## Calculated values of formation energy, transverse speed of sound and Young's modulus for crystals that contain oxygen

For 7 crystals that contain oxygen, I calculated the formation energy, transverse speed of sound and Young's modulus with SevenNet-0 as implemented in SevenNet. The results are collected in the following table. I derived the mean atomic mass from the chemical formula, not from the calculations.

\begin{tabular}{lrrrr}
\hline
crystal & formation energy (eV/atom) & mean atomic mass (u) & transverse speed of sound (km/s) & Young's modulus (GPa) \\
\hline
KLaZr2O6 (Pmm2) & -3.18 & 45.64 & 3.37 & 151.5 \\
Bi4SbIO4 (C2/m) & -0.84 & 114.86 & 1.46 & 46.7 \\
ZrHfGe2O8 (P2) & -2.49 & 45.25 & 2.45 & 100.4 \\
HfTaRu2O8 (C2/m) & -2.09 & 57.46 & 2.85 & 181.1 \\
Sr4P2O (I4/mmm) & -1.55 & 61.20 & 2.63 & 67.2 \\
Pb2OF5 (C2/m) & -1.81 & 65.67 & 1.56 & 41.2 \\
KBa4Sb3O (I4/mcm) & -1.34 & 107.74 & 1.39 & 23.9 \\
\hline
\end{tabular}

I obtain the highest Young's modulus for HfTaRu2O8, with 181.1 GPa, and the lowest for KBa4Sb3O, with 23.9 GPa. The Young's modulus and the transverse speed of sound mostly rise together in this table: a higher Young's modulus usually goes with a higher transverse speed of sound. For Bi4SbIO4 and Pb2OF5, the trend is reversed: Bi4SbIO4 has the higher Young's modulus of the two (46.7 GPa and 41.2 GPa), but the transverse speed of sound of Bi4SbIO4 (1.46 km/s) is lower than that of Pb2OF5 (1.56 km/s).